**Defect formation energy and maximum gap near the Fermi level of lithium interstitials in crystals that contain oxygen: calculated values**

The table lists the defect formation energy and maximum gap near the Fermi level of 6 lithium interstitials in crystals that contain oxygen. I calculated all values with PBEsol in Quantum ESPRESSO 7.5.

| crystal | crystal structure | defect | defect formation energy (eV) | max. gap near the Fermi level (eV) |
|---|---|---|---|---|
| SiSn3O8 | Cmmm | Li interstitial, cell of 25 atoms | −0.71 | 1.4 |
| MgZn3O4 | P3m1 | Li interstitial, cell of 33 atoms | 0.16 | 1.1 |
| BaTiO3 | P4mm | Li interstitial, cell of 31 atoms | 0.57 | 2.1 |
| AlGa3O6 | Cm | Li interstitial, cell of 31 atoms | 0.95 | 2.7 |
| NaHO | Pbcm | Li interstitial, cell of 25 atoms | 1.15 | 3.1 |
| Al2O3 | R-3c | Li interstitial, cell of 41 atoms | 3.91 | 6.0 |

The maximum gap near the Fermi level and the defect formation energy tend to move together in this set: crystals with a larger maximum gap near the Fermi level usually have a higher defect formation energy. The tendency does not hold for the Li interstitial in SiSn3O8 and the Li interstitial in MgZn3O4. With 1.4 eV against 1.1 eV, the Li interstitial in SiSn3O8 has the larger maximum gap near the Fermi level, but its defect formation energy, −0.71 eV, is lower than that of the Li interstitial in MgZn3O4, 0.16 eV. At the top of the maximum gap near the Fermi level range is the Li interstitial in Al2O3 with 6.0 eV, and at the bottom is the Li interstitial in MgZn3O4 with 1.1 eV. Defect energies are for atoms exchanged with the pure elements, and the defects are neutral.